### Computed mean nearest-neighbour distance, Poisson's ratio and transverse speed of sound across crystals that contain copper

The table below lists the mean nearest-neighbour distance, Poisson's ratio and transverse speed of sound of 8 crystals that contain copper, all calculated with PET-MAD-S 1.6 in UPET 0.3.1.

<table>
<tr><th>crystal</th><th>structure</th><th>mean nearest-neighbour distance (Å)</th><th>Poisson's ratio</th><th>transverse speed of sound (km/s)</th></tr>
<tr><td>TiCu4Pt</td><td>F-43m</td><td>2.51</td><td>0.301</td><td>2.591</td></tr>
<tr><td>Cu3Rh</td><td>Cu3Au type</td><td>2.58</td><td>0.323</td><td>2.419</td></tr>
<tr><td>TiCu4GeSe3S3</td><td>Cm</td><td>2.29</td><td>0.351</td><td>2.170</td></tr>
<tr><td>Mg4CuAu3Sn4</td><td>P-43m</td><td>2.72</td><td>0.286</td><td>2.113</td></tr>
<tr><td>In4Cu4Se5S3</td><td>Imm2</td><td>2.39</td><td>0.340</td><td>2.042</td></tr>
<tr><td>Cu2AgSn</td><td>Pm</td><td>2.67</td><td>0.367</td><td>1.771</td></tr>
<tr><td>Cu3AuSn4</td><td>C2/m</td><td>2.60</td><td>0.351</td><td>1.753</td></tr>
<tr><td>Cu4IBr3</td><td>P-43m</td><td>2.48</td><td>0.391</td><td>1.478</td></tr>
</table>

The transverse speed of sound ranges from 1.478 km/s for Cu4IBr3 up to 2.591 km/s for TiCu4Pt. If you plot the Poisson's ratio against the transverse speed of sound, most points follow a falling trend, so a higher transverse speed of sound usually means a lower Poisson's ratio. Not every pair follows the trend. Compare Cu3Rh and Mg4CuAu3Sn4: the transverse speed of sound is 2.419 km/s for Cu3Rh and 2.113 km/s for Mg4CuAu3Sn4, while the Poisson's ratio is 0.323 and 0.286, so here the Poisson's ratio is higher for the crystal whose transverse speed of sound is higher.